Band gap, ionisation energy and mean nearest-neighbour distance of films with (110) faces that contain oxygen

This table lists the band gap, ionisation energy and mean nearest-neighbour distance of 20 films with (110) faces that contain oxygen. The values were calculated with r2SCAN in the unnamed plane-wave code.

```
crystal        crystal structure                    film  band gap (eV)  ionisation energy (eV)  mean nearest-neighbour distance (Å)
SiO2(110)                 C222_1                   4.4 Å          6.435                    8.76                                1.622
SnSiO4(110)               C222_1                  15.4 Å          3.270                    8.67                                1.681
Li2SiO3(110)              Cmc2_1                   9.2 Å          5.044                    7.12                                1.685
Mg2V2O7(110)                C2/m                  10.1 Å          3.231                    7.83                                1.765
LuVO4(110)              I4_1/amd                   5.0 Å          3.438                    7.93                                1.787
TiO2(110)                   Pbcn                   3.5 Å          3.619                    7.98                                1.787
V2Cd2O7(110)                C2/m                   5.5 Å          3.057                    7.62                                1.792
In2Ge2O7(110)               C2/m                  15.7 Å          2.371                    7.71                                1.817
NiWO4(110)                  P2/c                  10.6 Å          1.615                    7.78                                1.864
ZnO(110)                P4_2/mnm                   9.8 Å          1.534                    6.00                                1.898
LaTaO4(110)               Cmc2_1                   7.6 Å          4.423                    5.97                                1.981
ZrO2(110)                 P2_1/c                   7.3 Å          4.307                    6.28                                2.024
HfO2(110)                      –  11 Å, O at the surface          4.361                    5.86                                2.040
MgO(110)               rock salt                  14.9 Å          2.747                    4.83                                2.057
SnPbO3(110)                 Cmcm                   6.2 Å          2.158                    5.57                                2.073
MgZn4O5(110)              I4/mmm                   6.4 Å          1.659                    5.07                                2.109
ZnCdO2(110)               P4/mmm                   6.8 Å          0.323                    4.71                                2.160
LaSO(110)                   Cmce                  13.4 Å          2.070                    3.70                                2.234
K2O(110)            antifluorite                   6.7 Å          1.309                    2.56                                2.676
Ba4P2O(110)                 Cmce                   9.7 Å          1.207                    2.52                                2.792
```

Crystals with a larger band gap tend to have a smaller mean nearest-neighbour distance. This is a general trend and not a strict rule. The trend does not hold for LaTaO4(110) and Mg2V2O7(110). LaTaO4(110) has a band gap of 4.423 eV, while Mg2V2O7(110) has 3.231 eV. However, LaTaO4(110) has a mean nearest-neighbour distance of 1.981 Å, which is larger than the 1.765 Å of Mg2V2O7(110). HfO2(110) and V2Cd2O7(110) are another exception. HfO2(110) has the larger band gap, with 4.361 eV against 3.057 eV. Still, its mean nearest-neighbour distance of 2.040 Å is larger than the 1.792 Å of V2Cd2O7(110).